The following effective electron mass and formation energy of 10 crystals of three elements come from calculations I ran in CP2K with LDA.

| crystal | electron mass (mₑ) | formation energy (eV/atom) |
|---|---|---|
| Zn4CdSe5 (I-4m2) | 0.08 | -0.6459 |
| Zn3Se2S (P3m1) | 0.11 | -0.7607 |
| Al2SbAs (P-4m2) | 0.16 | -0.3158 |
| Mg3TeSe2 (Cmc2_1) | 0.16 | -1.0526 |
| Ga3InS4 (P3m1) | 0.16 | -0.7158 |
| Mg2PCl (P-6m2) | 0.26 | -0.9557 |
| Ca3ZnO4 (R-3m) | 0.49 | -2.8060 |
| ZrSi2O6 (C222) | 0.57 | -3.1143 |
| ScAlO3 (R3m) | 0.72 | -3.2464 |
| LaVO4 (I4_1/amd) | 1.05 | -3.2796 |

The formation energy ranges from -3.2796 eV/atom for LaVO4 to -0.3158 eV/atom for Al2SbAs. On the whole, the formation energy falls as the effective electron mass rises, though not for every pair. The tendency does not hold for Al2SbAs and Zn3Se2S. Although Al2SbAs has the larger effective electron mass, 0.16 mₑ compared with 0.11 mₑ, its formation energy of -0.3158 eV/atom is higher than the -0.7607 eV/atom of Zn3Se2S. I find a mean formation energy of -3.1116 eV/atom for the 4 crystals that contain oxygen and of -0.7411 eV/atom for the remainder.